# Band gap and effective electron mass for a set of crystals of three elements

The table lists band gap and effective electron mass for 10 crystals of three elements, calculated with rev-vdW-DF2 in CP2K. All structures were first relaxed with r2SCAN+D3(BJ) and then used as input.

\begin{tabular}{lrrr}
\hline
crystal & structure & band gap (eV) & electron mass (mₑ) \\
\hline
TiGeTe6 & C2/m & 0.319 & 0.13 \\
AlB7As8 & Fmm2 & 0.490 & 0.29 \\
Sn2SeS3 & P3m1 & 0.679 & 0.35 \\
HfPtS4 & P2/m & 0.786 & 0.42 \\
AlBN2 & Pmm2 & 2.535 & 0.48 \\
Hf2Se3S & P3m1 & 0.476 & 0.50 \\
Mo2TeS3 & Cm & 0.682 & 0.62 \\
HfSeS & P2\_1/m & 0.752 & 0.74 \\
Ge2H2O3 & R-3 & 4.327 & 0.91 \\
Si2H2O3 & R-3 & 6.233 & 1.18 \\
\hline
\end{tabular}

The largest band gap in the table belongs to Si2H2O3 (6.233 eV), the smallest to TiGeTe6 (0.319 eV). Crystals with a larger effective electron mass tend to have a larger band gap as well.

Compared with Sn2SeS3, Hf2Se3S has a larger effective electron mass (0.50 mₑ against 0.35 mₑ) but a smaller band gap (0.476 eV against 0.679 eV), contrary to the tendency. The mean band gap is 0.675 eV among the 5 crystals that contain sulfur and 2.781 eV among the rest.